Formation energy, density and volume per atom of crystals of space group Fm-3m

The table lists formation energy, density and volume per atom for 7 crystals of space group Fm-3m, calculated with PBEsol in Quantum ESPRESSO. Mean atomic mass: from the formula, not from the calculations.

| crystal | mean atomic mass (u) | formation energy (eV/atom) | density (g/cm³) | volume per atom (Å³) |
|---|---|---|---|---|
| Au7Pd | 185.65 | -0.042 | 18.546 | 16.622 |
| Sr2NiMoSe6 | 80.37 | -0.705 | 5.770 | 23.129 |
| Nb3Al | 76.43 | -0.074 | 7.413 | 17.120 |
| Co3Pd | 70.80 | 0.208 | 9.968 | 11.795 |
| Cs2InAgCl6 | 70.12 | -1.457 | 4.169 | 27.926 |
| Cu6Br3N | 63.50 | 0.238 | 6.403 | 16.468 |
| NaLaZr2O6 | 44.03 | -3.132 | 5.292 | 13.818 |

The table shows a tendency toward a higher formation energy in crystals with a higher density. Against the tendency: density 18.546 g/cm³ for Au7Pd and 6.403 g/cm³ for Cu6Br3N, formation energy -0.042 eV/atom and 0.238 eV/atom. The formation energy of Au7Pd is thus lower despite its higher density. Formation energy ranges from -3.132 eV/atom for NaLaZr2O6 to 0.238 eV/atom for Cu6Br3N.